The table lists the calculated ionisation energy, mean nearest-neighbour distance, surface energy and electron affinity of 14 films that contain germanium, obtained with PBE in GPAW.

| crystal | crystal structure | film | ionisation energy (eV) | mean nearest-neighbour distance (Å) | surface energy (J/m²) | electron affinity (eV) |
|---|---|---|---|---|---|---|
| GeO2(100) | rutile | 4.5 Å | 8.58 | 1.84 | 0.777 | 6.1 |
| ZnGeO3(11-20) | R-3 | 5.0 Å | 7.06 | 1.88 | 0.945 | 5.1 |
| CsGeBr2Cl(010) | Cm | 16.0 Å | 5.69 | 2.73 | 0.064 | 3.4 |
| ZnGeN2(11-20) | P3m1 | 4.8 Å | 5.61 | 1.86 | 1.209 | 5.2 |
| CsGeBr3(11-20) | R3m | 16.0 Å | 5.57 | 2.80 | 0.044 | 3.5 |
| ZnGeAsP(11-20) | R3m | 4.0 Å | 5.52 | 2.34 | 0.340 | 4.4 |
| ZnGeP2(110) | I-42d | 5.8 Å | 5.41 | 2.32 | 0.768 | 5.1 |
| ZnGeSeC(11-20) | R3m | 7.1 Å | 4.92 | 2.08 | 0.555 | 4.3 |
| Mg2GeSe3(11-20) | P-3m1 | 7.9 Å | 4.87 | 2.58 | 0.388 | 3.6 |
| Ge2SnTe3(010) | Cm | 6.5 Å | 4.77 | 2.77 | 0.292 | 4.3 |
| SiGe2C(11-20) | P3m1 | 3.6 Å | 4.40 | 2.00 | 0.510 | 4.4 |
| GeSn2C(11-20) | P3m1 | 3.9 Å | 4.16 | 2.22 | 0.357 | 4.1 |
| Mg2Ge(111) | antifluorite | 11.1 Å | 3.30 | 2.74 | 0.562 | 2.8 |
| NaGeN(11-20) | P6_3mc | 4.7 Å | 3.27 | 2.03 | 0.634 | 2.1 |

In the table, the highest surface energy belongs to ZnGeN2(11-20) (1.209 J/m²) and the lowest surface energy to CsGeBr3(11-20) (0.044 J/m²). Where the mean nearest-neighbour distance is larger, the surface energy is mostly lower. ZnGeP2(110) runs against this tendency: its mean nearest-neighbour distance is larger than that of SiGe2C(11-20) (2.32 Å vs. 2.00 Å), but its surface energy is higher (0.768 J/m² vs. 0.510 J/m²). Likewise, Mg2Ge(111) has a larger mean nearest-neighbour distance than GeSn2C(11-20) (2.74 Å vs. 2.22 Å) but a higher surface energy (0.562 J/m² vs. 0.357 J/m²). The mean surface energy is 0.763 J/m² for the 5 crystals that contain zinc and 0.403 J/m² for the others.